### Computed values for point defects in crystals that contain gallium: maximum shift of a host atom, outward shift of the neighbours, gap between filled and empty levels and defect formation energy

For 12 point defects in crystals that contain gallium, we collect here the maximum shift of a host atom, outward shift of the neighbours, gap between filled and empty levels and defect formation energy as calculated with r2SCAN using the unnamed plane-wave code.

\begin{tabular}{lrrrrrr}
\hline
crystal & crystal structure & defect & max. shift of a host atom (Å) & mean outward shift of neighbours (Å) & gap between filled and empty levels (eV) & defect formation energy (eV) \\
\hline
Al2GaInN4 & P-42m & Al-on-In antisite, cell of 32 atoms & 0.197 & -0.20 & 2.50 & -3.30 \\
Al4Ga4As3P5 & Cm & As-on-P antisite (site 1 of 5), cell of 32 atoms & 0.073 & 0.05 & 1.58 & 0.17 \\
Al4Ga2Sb5As & P3m1 & Ga-on-Al antisite (site 3 of 4), cell of 36 atoms & 0.014 & 0.01 & 0.39 & 0.30 \\
Ga4InCu3O8 & Pmm2 & Cu vacancy (site 1 of 3), cell of 31 atoms & 0.083 & 0.08 & 0.00 & 1.18 \\
Ga4In3Sb6As & Cm & Sb vacancy (site 2 of 6), cell of 27 atoms & 1.046 & -0.36 & 0.00 & 2.51 \\
Ga2HgSe4 & I-4 & Se-on-Ga antisite (site 2 of 2), cell of 35 atoms & 0.327 & 0.23 & 0.60 & 3.60 \\
Ga4SbAsP2 & I-4 & As vacancy, cell of 39 atoms & 0.713 & -0.18 & 0.00 & 3.82 \\
ScGaN2 & R-3m & N vacancy, cell of 27 atoms & 0.053 & 0.05 & 0.00 & 3.85 \\
AlGa3InP5 & R3m & P vacancy (site 3 of 5), cell of 39 atoms & 0.439 & -0.12 & 0.00 & 4.31 \\
GaInO3 & C2/m & O vacancy (site 1 of 3), cell of 29 atoms & 0.238 & -0.24 & 2.13 & 4.34 \\
Al2Ga2GeO8 & C2/m & O vacancy (next to 2 Al and 1 Ge), cell of 25 atoms & 0.232 & -0.01 & 2.32 & 5.78 \\
ScAl2GaN4 & Pm & Al vacancy (site 2 of 2), cell of 31 atoms & 0.356 & 0.27 & 0.79 & 9.07 \\
\hline
\end{tabular}

The mean gap between filled and empty levels is 0.13 eV among the 3 crystals that contain antimony and 1.10 eV among the rest. We find no consistent pattern linking the gap between filled and empty levels to the maximum shift of a host atom in this table. Defect energies are given for neutral defects, with atoms exchanged with the pure elements.